## Summary of Debye temperature and Fermi velocity in crystals of the CsCl type

Below are 9 crystals of the CsCl type with their Debye temperature and Fermi velocity, all computed at the PBE level using CP2K 2026.2.

\begin{tabular}{lrr}
\hline
crystal & elastic Debye temperature (K) & mean Fermi velocity (×10⁵ m/s) \\
\hline
ZnPb & 60.99 & 12.51 \\
PtGe & 117.46 & 7.58 \\
TaW & 264.92 & 6.75 \\
WMo & 405.04 & 6.26 \\
YAu & 212.93 & 6.06 \\
AlRu & 515.39 & 5.44 \\
GaRu & 412.21 & 4.54 \\
ScCd & 274.27 & 3.31 \\
YZn & 280.74 & 3.00 \\
\hline
\end{tabular}

Across the table, Fermi velocity and Debye temperature mostly move in opposite directions, a higher Fermi velocity usually meaning a lower Debye temperature. AlRu runs against this trend: its Fermi velocity is higher than that of YZn (5.44 ×10⁵ m/s against 3.00 ×10⁵ m/s), yet its Debye temperature, at 515.39 K, is higher than the 280.74 K of YZn. The highest Fermi velocity in the table belongs to ZnPb (12.51 ×10⁵ m/s), the lowest to YZn (3.00 ×10⁵ m/s).